Minimum direct gap and electron affinity of films with (11-20) faces

Tabulated are calculated minimum direct gap and electron affinity (TPSS, VASP) for 9 films with (11-20) faces. Before these calculations, each structure was relaxed with r2SCAN.

| crystal | crystal structure | film | minimum direct gap (eV) | electron affinity (eV) |
|---|---|---|---|---|
| Cs2O(11-20) | R-3m | 14.4 Å | 1.1 | 1.07 |
| Zn3SeS2(11-20) | P3m1 | 7.7 Å | 2.5 | 3.46 |
| Al4GaSb5(11-20) | R3m | 8.7 Å | 1.2 | 4.04 |
| K2PtC2(11-20) | P-3m1 | 7.6 Å | 0.4 | 2.11 |
| Ga2AsP(11-20) | R3m | 11.8 Å | 1.5 | 4.04 |
| GeSn2Te2Se(11-20) | P3m1 | 6.4 Å | 0.9 | 4.14 |
| NaSnP(11-20) | P6_3mc | 3.9 Å | 0.9 | 2.92 |
| AlBN2(11-20) | P3m1 | 8.6 Å | 2.9 | 2.18 |
| Cd2TeSe(11-20) | P3m1 | 6.7 Å | 1.9 | 3.75 |

The electron affinity ranges from 1.07 eV for Cs2O(11-20) to 4.14 eV for GeSn2Te2Se(11-20). No clear trend links the minimum direct gap to the electron affinity for these crystals. Crystals that contain selenium (3 in total) average 3.78 eV in electron affinity, the others 2.73 eV.